## Point defects in crystals that contain indium: substitution energy and change in volume per atom

I ran PET-OMat-S+D3(BJ) calculations in UPET for 14 point defects in crystals that contain indium. The table gives their substitution energy and change in volume per atom.

```json
[
  {"crystal": "Zn3In2S6", "crystal structure": "P3m1", "defect": "Cu-doped, cell of 33 atoms", "substitution energy (eV)": 0.67, "change in volume (%)": -0.8},
  {"crystal": "In4As3P", "crystal structure": "P-43m", "defect": "Si-doped, cell of 32 atoms", "substitution energy (eV)": 1.31, "change in volume (%)": 0.4},
  {"crystal": "Al5In2As4P3", "crystal structure": "R3m", "defect": "Sn-doped, cell of 42 atoms", "substitution energy (eV)": 2.34, "change in volume (%)": 1.9},
  {"crystal": "GaIn3Te2Se2", "crystal structure": "P3m1", "defect": "I-doped, cell of 32 atoms", "substitution energy (eV)": 0.01, "change in volume (%)": 0.7},
  {"crystal": "InAs", "crystal structure": "zinc blende", "defect": "N-doped, cell of 32 atoms", "substitution energy (eV)": 1.00, "change in volume (%)": -3.6},
  {"crystal": "YScInN3", "crystal structure": "P3m1", "defect": "Hg-doped, cell of 24 atoms", "substitution energy (eV)": 3.01, "change in volume (%)": 1.1},
  {"crystal": "Al2InN3", "crystal structure": "P3m1", "defect": "Cd-doped, cell of 36 atoms", "substitution energy (eV)": 4.84, "change in volume (%)": 2.8},
  {"crystal": "Al2InAs3", "crystal structure": "P3m1", "defect": "Mg-doped, −1% biaxial strain in the (0001) plane, cell of 24 atoms", "substitution energy (eV)": 0.40, "change in volume (%)": 0.7},
  {"crystal": "In2Si2O7", "crystal structure": "C2/m", "defect": "Ti-doped, cell of 44 atoms", "substitution energy (eV)": -3.04, "change in volume (%)": -1.4},
  {"crystal": "Ga3InS4", "crystal structure": "P3m1", "defect": "P-doped, cell of 32 atoms", "substitution energy (eV)": 1.69, "change in volume (%)": -0.2},
  {"crystal": "AlGaIn2P4", "crystal structure": "P3m1", "defect": "Si-doped, cell of 32 atoms", "substitution energy (eV)": 1.29, "change in volume (%)": -0.6},
  {"crystal": "InAlN2", "crystal structure": "P3m1", "defect": "Cd-doped, cell of 36 atoms", "substitution energy (eV)": 4.10, "change in volume (%)": 2.7},
  {"crystal": "In3SbAsP", "crystal structure": "Pm", "defect": "Si-doped, cell of 24 atoms", "substitution energy (eV)": 1.22, "change in volume (%)": -0.5},
  {"crystal": "In3AsP2", "crystal structure": "P3m1", "defect": "Zn-doped, cell of 24 atoms", "substitution energy (eV)": 0.42, "change in volume (%)": -2.2}
]
```

Crystals with a higher substitution energy mostly have a larger change in volume per atom as well. It is a tendency, not a strict rule. Against this, Si-doped AlGaIn2P4 has a higher substitution energy than I-doped GaIn3Te2Se2 (1.29 eV against 0.01 eV). Its change in volume per atom, −0.6 %, is smaller than that of I-doped GaIn3Te2Se2, 0.7 %. The substitution energy ranges from −3.04 eV for Ti-doped In2Si2O7 to 4.84 eV for Cd-doped Al2InN3. All defects here are neutral, and the energies assume atoms are exchanged with the pure elements.